This table contains 14 crystals that contain oxygen. Their volume per atom and density were computed in the unnamed plane-wave code with RPBE+D4. The values of mean atomic mass were obtained from the formula, not from the calculations.

```
crystal,structure,mean atomic mass (u),volume per atom (Å³),density (g/cm³)
HfO2,Pnma,70,10.1,11.59
HfO2,fluorite,70,10.9,10.65
PbO2,fluorite,80,13.0,10.19
ZnHgO2,P4/mmm,74,13.0,9.52
SnO2,fluorite,50,11.1,7.50
NiO,rock salt,37,9.4,6.58
CoO,rock salt,37,9.5,6.53
FeO,rock salt,36,9.8,6.06
ZnO,wurtzite,41,12.1,5.60
MnO,rock salt,35,11.5,5.11
SrO,rock salt,52,17.5,4.91
TiO2,C2/m,27,10.9,4.04
MgO,rock salt,20,9.5,3.53
CaO,rock salt,28,14.1,3.31
```

Where the density is higher, the mean atomic mass is mostly higher too. Against the trend, a higher density is found for NiO than for SrO (6.58 g/cm³ and 4.91 g/cm³), whereas the mean atomic mass of NiO is lower: 37 u, compared with 52 u. The lower density of SrO compared with NiO is accounted for by its volume per atom of 17.5 Å³, against 9.4 Å³. As density is mean atomic mass over volume per atom, this difference in volume more than offsets the heavier atoms of SrO.